Minimum direct gap, ionisation energy and electron affinity for films with (11-20) faces that contain nitrogen

This table collects calculated minimum direct gap, ionisation energy and electron affinity for 12 films with (11-20) faces that contain nitrogen, obtained with LDA as implemented in SIESTA. The crystal structures were relaxed with PBE before these calculations.

| crystal | crystal structure | film | minimum direct gap (eV) | ionisation energy (eV) | electron affinity (eV) |
|---|---|---|---|---|---|
| Sc3AlN4(11-20) | R-3m | 6.3 Å | 1.4 | 3.776 | 2.7 |
| MgAl2N2(11-20) | R-3m | 9.1 Å | 1.0 | 4.127 | 3.3 |
| Sc3InN4(11-20) | R-3m | 6.5 Å | 1.0 | 4.148 | 3.2 |
| ScAlN2(11-20) | P3m1 | 5.0 Å | 1.8 | 4.391 | 2.7 |
| In4AsP2N(11-20) | R3m | 10.2 Å | 0.4 | 5.117 | 4.7 |
| Al2InP2N(11-20) | P3m1 | 5.6 Å | 0.6 | 5.207 | 4.6 |
| InAlN2(11-20) | P3m1 | 5.0 Å | 0.6 | 5.293 | 4.6 |
| Al2InN3(11-20) | P3m1 | 8.1 Å | 1.1 | 5.371 | 4.3 |
| AlGaAsN(11-20) | R3m | 3.5 Å | 2.1 | 5.563 | 3.4 |
| ZnGeN2(11-20) | R3m | 9.7 Å | 0.3 | 5.628 | 5.3 |
| AlGaIn2N4(11-20) | P3m1 | 8.4 Å | 0.8 | 5.628 | 4.8 |
| GaAlN2(11-20) | R3m | 9.5 Å | 2.1 | 5.938 | 3.9 |

Crystals with a larger electron affinity mostly have a smaller minimum direct gap. This does not hold for GaAlN2(11-20) and Sc3InN4(11-20). The electron affinity of GaAlN2(11-20) is larger (3.9 eV against 3.2 eV), while its minimum direct gap is larger (2.1 eV against 1.0 eV). AlGaAsN(11-20) and Sc3AlN4(11-20) also depart from the tendency. The electron affinity of AlGaAsN(11-20) is larger (3.4 eV versus 2.7 eV), but its minimum direct gap of 2.1 eV is larger than the 1.4 eV of Sc3AlN4(11-20). The 3 crystals that contain gallium have a mean minimum direct gap of 1.7 eV, while the others average 0.9 eV.